**Calculated outward shift of the neighbours, defect formation energy and maximum shift of a host atom for point defects in crystals that contain zinc**

The 9 point defects in crystals that contain zinc in the table below are compared by their outward shift of the neighbours, defect formation energy and maximum shift of a host atom. Every entry is a calculated value, obtained with SevenNet-0 as implemented in SevenNet.

| crystal | crystal structure | defect | mean outward shift of neighbours (Å) | defect formation energy (eV) | max. shift of a host atom (Å) |
|---|---|---|---|---|---|
| Zn | hcp | Zn vacancy, cell of 35 atoms | −0.074 | 0.34 | 0.12 |
| Zn3BeO4 | I-42m | Be vacancy, cell of 31 atoms | 0.226 | 8.14 | 0.23 |
| MgZnRh4O8 | F-43m | Mg-on-Rh antisite, cell of 28 atoms | 0.019 | −4.62 | 0.07 |
| MgZnSnO4 | Imma | Mg-on-Sn antisite, cell of 28 atoms | 0.023 | 0.99 | 0.12 |
| TiZn | CsCl type | Ti-on-Zn antisite, cell of 32 atoms | 0.043 | 0.59 | 0.08 |
| Mg2ZnCdO4 | P3m1 | Mg vacancy (site 2 of 2), cell of 31 atoms | 0.320 | 7.31 | 0.56 |
| Mg2ZnCdTe4 | Cm | Cd-on-Zn antisite, cell of 32 atoms | 0.151 | 0.01 | 0.16 |
| MgZn3Cd2O6 | Cm | Cd vacancy (site 2 of 2), cell of 35 atoms | 0.120 | 3.99 | 0.32 |
| ScZn3GaO6 | R3m | O vacancy (site 1 of 6), cell of 32 atoms | −0.158 | 4.62 | 0.16 |

As a rule, though not without exceptions, the maximum shift of a host atom rises with the defect formation energy. One departure from the rule concerns the Mg-on-Sn antisite in MgZnSnO4 and the Cd-on-Zn antisite in Mg2ZnCdTe4. Although the Mg-on-Sn antisite in MgZnSnO4 has the higher defect formation energy (0.99 eV, compared with 0.01 eV), its maximum shift of a host atom of 0.12 Å is smaller than the 0.16 Å of the Cd-on-Zn antisite in Mg2ZnCdTe4. The defects considered here are neutral, and their energies refer to atoms exchanged with the pure elements.